# Values of distance to the site's neighbours, change in volume per atom and density of states near the Fermi level in point defects in crystals that contain germanium

Below you will find 18 point defects in crystals that contain germanium, each with its distance to the site's neighbours, change in volume per atom and density of states near the Fermi level as calculated in tblite with GFN1-xTB.

| crystal | crystal structure | defect | mean distance to neighbours (Å) | change in volume (%) | DOS within 0.4 eV of the Fermi level (states/eV per atom) |
|---|---|---|---|---|---|
| GeC | rock salt | B-doped, cell of 32 atoms | 2.280 | 1.344 | 0.391 |
| Si4Ge3C | P-43m | 25% Al | 2.264 | 2.995 | 0.389 |
| Ge | I4_1/amd | 12.5% As, +0.5% biaxial strain in the (001) plane | 2.584 | 1.371 | 0.369 |
| Si5Ge2SnC2 | R3m | 25% B | 2.135 | 1.532 | 0.221 |
| Si4Ge2SnC3 | Cm | 11.1% B | 1.988 | 1.112 | 0.195 |
| Si5Ge4C | I-4m2 | 10% Ga | 2.503 | 1.069 | 0.194 |
| Ge5C | P-62m | 25% As | 2.003 | 5.965 | 0.166 |
| Si3Ge4Sn | P3m1 | Sb-doped, cell of 32 atoms | 2.643 | -0.024 | 0.164 |
| Si3Ge6Sn | R3m | Ga-doped, cell of 30 atoms | 2.559 | 0.479 | 0.146 |
| Ge7Sn | R3m | Bi-doped, cell of 32 atoms | 2.676 | 0.680 | 0.136 |
| Si2Ge7Sn | R3m | B-doped, cell of 30 atoms | 2.232 | -3.270 | 0.136 |
| Ge9Sn | R3m | Ga-doped, cell of 30 atoms | 2.560 | 0.544 | 0.134 |
| SiGe4C5 | Cm | Bi-doped, cell of 30 atoms | 2.264 | 2.365 | 0.130 |
| Si3Ge3C2 | R3m | As-doped, cell of 32 atoms | 2.438 | 0.710 | 0.117 |
| Si6GeC5 | Cm | S-doped, cell of 36 atoms | 2.175 | 4.058 | 0.108 |
| Si3Ge2SnC2 | P3m1 | In-doped, cell of 32 atoms | 2.240 | -1.123 | 0.100 |
| Ge7SnC4 | P3m1 | 8.33% P | 2.497 | 3.374 | 0.096 |
| Si4GeSnC4 | R3m | 8.33% B | 2.036 | 1.226 | 0.052 |

The density of states near the Fermi level is highest for B-doped GeC (0.391 states/eV per atom) and lowest for Si4GeSnC4 with 8.33% B (0.052 states/eV per atom). If you sort the crystals by change in volume per atom, the density of states near the Fermi level jumps around without any clear trend.